**The density and maximum zone-centre phonon frequency without LO shift of crystals of space group P3m1 that contain sulfur, calculated**

Listed below are 14 crystals of space group P3m1 that contain sulfur with their density and maximum zone-centre phonon frequency without LO shift. All values were calculated with PET-OMat-S, using UPET.

| crystal | density (g/cm³) | max. phonon at Γ, no LO shift (cm⁻¹) |
|---|---|---|
| ZnCuSeS | 4.866 | 283.58 |
| Mg3HgS4 | 3.470 | 369.91 |
| Zn2Hg2SeS3 | 6.028 | 311.64 |
| Co2Pd2Te2SeS | 8.109 | 207.61 |
| Zn3Hg3SeS5 | 5.976 | 308.59 |
| Zn3BeSeS3 | 4.029 | 519.45 |
| Mg3Zn3SeS5 | 3.163 | 384.88 |
| Mg4CdS5 | 2.593 | 385.73 |
| ZnHg2Te2S | 6.689 | 238.49 |
| MgCd2CuS4 | 3.939 | 341.71 |
| CdHg7Te2S6 | 6.982 | 265.47 |
| MgCdS2 | 3.387 | 316.13 |
| Cd6TeSe4S | 5.259 | 255.47 |
| Mg2Pb4SeS5 | 4.862 | 327.40 |

The lowest density is that of Mg4CdS5, 2.593 g/cm³. The highest is that of Co2Pd2Te2SeS, 8.109 g/cm³. A higher density tends to go with a lower maximum zone-centre phonon frequency without LO shift, though not in every case. One exception: Zn3BeSeS3 has a higher density than MgCdS2, 4.029 g/cm³ against 3.387 g/cm³, but a higher maximum zone-centre phonon frequency without LO shift, 519.45 cm⁻¹ against 316.13 cm⁻¹. Among the crystals, the 4 that contain tellurium average 6.760 g/cm³ in density. The others average 4.231 g/cm³.

Calculations of this kind do not show whether all of these crystals can be made. Some exist only on paper.